# Band gaps for a set of crystals that contain silver

VASP calculations with DD-r2SCANH gave the band gaps of the 15 crystals that contain silver in the table. Relaxation of the structures had been done earlier, with HSE06. The mean atomic mass is not a calculated result but follows from the formula. These results say nothing about whether every crystal listed can be made. Some have only been proposed on paper.

```
crystal       structure  mean atomic mass (u)  band gap (eV)
AgCSN               R3m                 41.49          4.696
YAgO2          P6_3/mmc                 57.19          4.412
Ag3TeC3S2N3          Cm                 49.45          4.335
Y2CuAgO4          P-6m2                 51.65          3.941
Y2CuAgO4          P-3m1                 51.65          3.841
AlAgS2            I-42d                 49.74          3.746
AlAgO2             R-3m                 41.71          3.210
AlAgS2             R-3m                 49.74          2.953
Al2AgAuS4           I-4                 60.88          2.874
AlAgSe2           I-42d                 73.20          2.607
AgGaS2            I-42d                 60.43          2.587
Al2Ag2TeSe3          C2                 79.28          2.429
GaAgO2             R-3m                 52.40          2.334
AlAgTeSe     I2_12_12_1                 85.36          2.285
AlAgSe2            R-3m                 73.20          2.033
```

The band gap ranges from 2.033 eV for AlAgSe2 (R-3m) to 4.696 eV for AgCSN. Sorting by mean atomic mass roughly reverses the order by band gap, with smaller band gaps mostly among crystals of higher mean atomic mass. Not every pair fits. Although the mean atomic mass of YAgO2 is higher than that of AlAgO2 (57.19 u, 41.71 u), its band gap, 4.412 eV, is larger than the 3.210 eV of AlAgO2.